Below are 7 aluminium vacancies in crystals that contain aluminium. For each, the table gives density of states near the Fermi level and defect formation energy as calculated with PBE in VASP.

```json
[
  {"crystal": "TaAl3", "crystal structure": "I4/mmm", "defect": "Al vacancy (site 1 of 2), cell of 35 atoms", "DOS within 0.4 eV of the Fermi level (states/eV per atom)": 0.283, "defect formation energy (eV)": 1.467},
  {"crystal": "Hf4AlN3", "crystal structure": "P6_3/mmc", "defect": "Al vacancy, cell of 47 atoms", "DOS within 0.4 eV of the Fermi level (states/eV per atom)": 0.318, "defect formation energy (eV)": 3.307},
  {"crystal": "AlNi", "crystal structure": "R-3m", "defect": "Al vacancy, +1.6% biaxial strain in the (0001) plane, cell of 31 atoms", "DOS within 0.4 eV of the Fermi level (states/eV per atom)": 0.551, "defect formation energy (eV)": 2.001},
  {"crystal": "Ti2NbAl5", "crystal structure": "Pmm2", "defect": "Al vacancy (site 5 of 5), −3% biaxial strain in the (100) plane, cell of 31 atoms", "DOS within 0.4 eV of the Fermi level (states/eV per atom)": 0.622, "defect formation energy (eV)": 2.178},
  {"crystal": "Zr10Al6O", "crystal structure": "P-31m", "defect": "Al vacancy, cell of 33 atoms", "DOS within 0.4 eV of the Fermi level (states/eV per atom)": 0.872, "defect formation energy (eV)": 2.134},
  {"crystal": "AlFe", "crystal structure": "CsCl type", "defect": "Al vacancy, cell of 31 atoms", "DOS within 0.4 eV of the Fermi level (states/eV per atom)": 0.911, "defect formation energy (eV)": 1.755},
  {"crystal": "TiAl", "crystal structure": "P4/mmm", "defect": "Al vacancy, cell of 31 atoms", "DOS within 0.4 eV of the Fermi level (states/eV per atom)": 0.936, "defect formation energy (eV)": 1.906}
]
```

The highest density of states near the Fermi level is that of the Al vacancy in TiAl, at 0.936 states/eV per atom. The lowest density of states near the Fermi level is that of the Al vacancy in TaAl3, at 0.283 states/eV per atom. There is no clear link between density of states near the Fermi level and defect formation energy here.

Neutral defects only. Atoms added or removed come from or go to the pure elements.